Listed here are the distance to the site's neighbours and change in volume per atom of 10 point defects in crystals that contain nitrogen. All values were obtained from CHGNet 0.3.0 calculations run in the chgnet package.

| crystal | crystal structure | defect | mean distance to neighbours (Å) | change in volume (%) |
|---|---|---|---|---|
| Al2GaB2N5 | R3m | Ge-doped, cell of 40 atoms | 1.8487 | 0.599 |
| Si3N4 | P6_3/m | 8.33% Ga | 1.8874 | 2.521 |
| GaN | zinc blende | 12.5% Cr | 1.9737 | 0.877 |
| LaTaN2O | Fmmm | 6.25% C | 2.0970 | 0.394 |
| Ti2CN | R-3m | 7.14% Mo | 2.1726 | 0.305 |
| Ga4AsPN2 | P3m1 | 25% Cd | 2.2523 | 6.305 |
| Zr3MoN4 | P-6m2 | Hf-doped, cell of 32 atoms | 2.2566 | -0.248 |
| GaInN2 | Pmn2_1 | 6.25% S | 2.4724 | 4.273 |
| TiMoN2 | P3m1 | 25% P | 2.5242 | 9.202 |
| Ga3As2N | P3m1 | Se-doped, cell of 24 atoms | 2.5402 | 0.458 |

In this set of crystals, change in volume per atom and distance to the site's neighbours do not appear to be related in any clear way. In terms of distance to the site's neighbours, Se-doped Ga3As2N comes out on top with 2.5402 Å, and Ge-doped Al2GaB2N5 at the bottom with 1.8487 Å.